# Calculated maximum zone-centre phonon frequency without LO shift and elastic constant C13 for crystals that contain platinum

We calculated maximum zone-centre phonon frequency without LO shift and elastic constant C13 for 16 crystals that contain platinum with EAM, running LAMMPS. The values follow.

```
crystal	structure	max. phonon at Γ, no LO shift (cm⁻¹)	C13 (GPa)
AlCu2Pt	P-3m1	279	59.09
Al2Ni5Pt	R-3m	321	84.14
Ni4PdPt2	R3m	289	119.14
Zr2CuPt	P4/mmm	196	125.72
Fe9Pd2Pt	P4/mmm	254	136.67
Fe2Ni9Pt	P4/mmm	309	154.34
Fe6Pd5Pt	P4/mmm	242	161.71
CoNiPt2	R-3m	253	162.48
Fe3PdPt3	R3	233	162.68
FeCo6Pt	P4/mmm	303	165.45
CoNi4Pd2Pt	P4mm	282	166.60
TiPdPt2	P4mm	242	167.53
CoPdPt	P3m1	248	171.46
CoNiPdPt	P4mm	253	174.34
Co3Ni3Pt2	P4mm	283	179.33
Fe3Co4Pt	P4/mmm	328	194.19
```

Knowing the elastic constant C13 of a crystal here says little about its maximum zone-centre phonon frequency without LO shift. Fe3PdPt3 and FeCo6Pt match in elastic constant C13 (162.68 GPa against 165.45 GPa) but not in maximum zone-centre phonon frequency without LO shift (233 cm⁻¹ against 303 cm⁻¹).